Using SIESTA with PBE, we computed the mean nearest-neighbour distance and formation energy of 14 crystals that contain zirconium, and the table reports the results. The calculations say nothing about whether all of these crystals can be made, and several of them exist so far only on paper.

| crystal | mean nearest-neighbour distance (Å) | formation energy (eV/atom) |
|---|---|---|
| ZrSi3O8 (P2/m) | 1.84 | -2.645 |
| Zr2SiPbO8 (I-4m2) | 1.91 | -2.431 |
| ZrTi3N4 (Imma) | 2.13 | -1.909 |
| PbZrO3 (P4mm) | 2.16 | -2.610 |
| Zr2GeO6 (Immm) | 2.16 | -2.640 |
| Zr3Nb3CN5 (Cm) | 2.22 | -1.439 |
| BaZrSnPbO6 (Pmm2) | 2.22 | -2.452 |
| BaCaZr2O6 (Fm-3m) | 2.27 | -3.294 |
| Zr4CN3 (C2/m) | 2.30 | -1.753 |
| ScZr3N (Cmcm) | 2.40 | -0.811 |
| ZrTiV2Si8 (C222) | 2.53 | -0.478 |
| Zr2HfTaGe4 (Pmmm) | 2.73 | -0.425 |
| ZrHfGe2 (Pmmm) | 2.76 | -0.542 |
| MgZrSb2 (R-3m) | 2.97 | -0.406 |

The mean nearest-neighbour distance ranges from 1.84 Å for ZrSi3O8 to 2.97 Å for MgZrSb2. As a rule, though not without exceptions, the crystals with the higher formation energies also show the larger mean nearest-neighbour distances. Zr2SiPbO8 runs against this trend. Its formation energy is higher than that of BaCaZr2O6 (-2.431 eV/atom against -3.294 eV/atom), yet its mean nearest-neighbour distance is smaller (1.91 Å against 2.27 Å).